How crystals of space group P3m1 compare in Debye temperature and elastic constant C11

For 11 crystals of space group P3m1, we calculated the Debye temperature and elastic constant C11 with PET-MAD-S 1.6, using UPET 0.3.1, and gathered the results in the table.

\begin{tabular}{lrr}
\hline
crystal & elastic Debye temperature (K) & C11 (GPa) \\
\hline
GaIn5Sb6 & 198 & 74.41 \\
AlBSbP & 454 & 171.15 \\
Al2In4Sb5P & 225 & 80.26 \\
Ge8Sn4Te8Se3S & 204 & 74.47 \\
Cd5HgTe4Se2 & 140 & 54.95 \\
BeCdTeSe & 242 & 81.23 \\
Hg3TeSeS & 140 & 65.88 \\
ZrMoCN & 681 & 424.72 \\
AlGa7Sb4As4 & 286 & 102.79 \\
TaVN2 & 339 & 300.47 \\
Zn2TeSe & 246 & 87.97 \\
\hline
\end{tabular}

Averaged over the 5 crystals that contain selenium, the Debye temperature is 194 K. Averaged over all the others, it is 364 K. Crystals with a higher Debye temperature tend to have a higher elastic constant C11 as well, though not in every case. The trend does not hold for AlBSbP and TaVN2. With 454 K against 339 K, AlBSbP is the one whose Debye temperature is higher, but its elastic constant C11 is lower (171.15 GPa against 300.47 GPa).